Listed in the table are the band gaps of 8 crystals of space group R-3m, computed with PBEsol0 using the VASP code. Before these calculations, the structures had been relaxed with another method, PBEsol. Do not mistake the mean atomic mass for a computed property, because it comes straight from the formula of each crystal.

```
crystal,band gap (eV),mean atomic mass (u)
ScInN2,3.81,46.9
RbYO2,5.84,51.6
RbLaO2,5.48,64.1
CuRhO2,3.02,49.6
Zr3Sn3N8,1.78,53.0
RbScO2,5.60,40.6
Na5BrCl4,6.14,33.7
RbLuO2,5.68,73.1
```

At one end of the range is Na5BrCl4, whose band gap is largest in the table at 6.14 eV, and at the other end is Zr3Sn3N8, whose band gap is smallest, at 1.78 eV. In this table the mean atomic mass and the band gap show no clear relation to each other. It helps to split the table in two. Of the crystals, 4 contain rubidium, and their mean band gap is 5.65 eV, whereas the other crystals have a mean of 3.69 eV.